Crystals of space group Cm: estimated Vickers hardness, density and Debye temperature

Below are 12 crystals of space group Cm with their estimated Vickers hardness, density and Debye temperature. I computed every value in SevenNet at the SevenNet-l3i5 level.

```
crystal         estimated Vickers hardness (GPa)  density (g/cm³)  elastic Debye temperature (K)
AlB5P6                                        13              2.9                            770
Al3SbAs2                                       4              3.7                            298
AlGa5P5N                                       6              4.0                            391
Al3Ga3As5P                                     5              4.2                            321
Ga4In2AsP5                                     5              4.4                            333
Al3GaIn2Sb3As3                                 3              4.7                            229
AlGaIn4As5P                                    4              4.9                            254
Si2GeSn5                                       3              5.0                            205
AlGa2InSb3As                                   3              5.0                            204
AlGa2InSb4                                     2              5.1                            189
AlGa3In2Sb6                                    2              5.1                            183
Ga6PN5                                        10              5.6                            491
```

Of all the crystals here, AlB5P6 has the highest Debye temperature (770 K) and AlGa3In2Sb6 the lowest Debye temperature (183 K). Crystals with a higher Debye temperature mostly have a higher estimated Vickers hardness as well. Averaged over the 6 crystals that contain phosphorus, the Debye temperature is 427 K. For the rest it is 218 K.